## Films that contain nickel: work function and surface energy

For 8 films that contain nickel, work function and surface energy were calculated with PBEsol, using Quantum ESPRESSO 7.5. The results are collected below.

```
crystal,crystal structure,film,work function (eV),surface energy (J/m²)
Fe3Ni2(100),C2/m,11.3 Å,4.8,2.48
Ni2SiGe(110),Pmm2,6.8 Å,4.8,1.04
Ni4W(110),I4/m,4.0 Å,4.7,2.96
NiAg3(110),P4/mmm,6.0 Å,4.6,1.33
Mn2ZnNi(110),P4/mmm,8.2 Å,4.6,1.84
Ni2Si(001),Pnma,10.5 Å,4.6,2.33
In3Ni2(0001),P-3m1,21.1 Å,4.2,1.21
TiNiSi(001),Pnma,10.4 Å,4.0,2.93
```

The table shows no clear relation between work function and surface energy.